Crystals that contain oxygen: volume per atom, minimum direct gap and density

This table covers 14 crystals that contain oxygen. For each crystal it gives the volume per atom, minimum direct gap and density. The values come from calculations with rVV10, run in Quantum ESPRESSO.

```json
[
  {"crystal": "GeSnO4", "structure": "Cmmm", "volume per atom (Å³)": 11.269, "minimum direct gap (eV)": 0.41, "density (g/cm³)": 6.3},
  {"crystal": "Na2O", "structure": "Pn-3m", "volume per atom (Å³)": 21.215, "minimum direct gap (eV)": 0.55, "density (g/cm³)": 1.6},
  {"crystal": "WO3", "structure": "ReO3 type", "volume per atom (Å³)": 14.236, "minimum direct gap (eV)": 1.67, "density (g/cm³)": 6.8},
  {"crystal": "PtO2", "structure": "CdI2 type", "volume per atom (Å³)": 11.852, "minimum direct gap (eV)": 1.78, "density (g/cm³)": 10.6},
  {"crystal": "HfSnO4", "structure": "Cmmm", "volume per atom (Å³)": 12.861, "minimum direct gap (eV)": 2.02, "density (g/cm³)": 7.8},
  {"crystal": "SiO2", "structure": "fluorite", "volume per atom (Å³)": 8.185, "minimum direct gap (eV)": 2.02, "density (g/cm³)": 4.1},
  {"crystal": "SnO", "structure": "P4/nmm", "volume per atom (Å³)": 18.519, "minimum direct gap (eV)": 2.02, "density (g/cm³)": 6.0},
  {"crystal": "BaCaTi2O6", "structure": "P4/mmm", "volume per atom (Å³)": 12.431, "minimum direct gap (eV)": 2.03, "density (g/cm³)": 4.9},
  {"crystal": "LiTaO3", "structure": "P4/mbm", "volume per atom (Å³)": 11.657, "minimum direct gap (eV)": 2.72, "density (g/cm³)": 6.7},
  {"crystal": "ZnWO4", "structure": "C2/c", "volume per atom (Å³)": 12.271, "minimum direct gap (eV)": 3.20, "density (g/cm³)": 7.1},
  {"crystal": "ZrO2", "structure": "P4_2/nmc", "volume per atom (Å³)": 11.660, "minimum direct gap (eV)": 4.06, "density (g/cm³)": 5.8},
  {"crystal": "HfO2", "structure": "P4_2/nmc", "volume per atom (Å³)": 11.397, "minimum direct gap (eV)": 4.66, "density (g/cm³)": 10.2},
  {"crystal": "HfSi2O6", "structure": "C222", "volume per atom (Å³)": 17.334, "minimum direct gap (eV)": 4.66, "density (g/cm³)": 3.5},
  {"crystal": "SiO2", "structure": "rutile", "volume per atom (Å³)": 8.152, "minimum direct gap (eV)": 4.87, "density (g/cm³)": 4.1}
]
```

The highest density belongs to PtO2. The lowest density belongs to Na2O. No clear link between the density and the volume per atom appears in this table. Mean atomic mass over volume per atom gives the density. The masses are in u and the volumes in Å³. A factor of 1.6605 turns this ratio into g/cm³.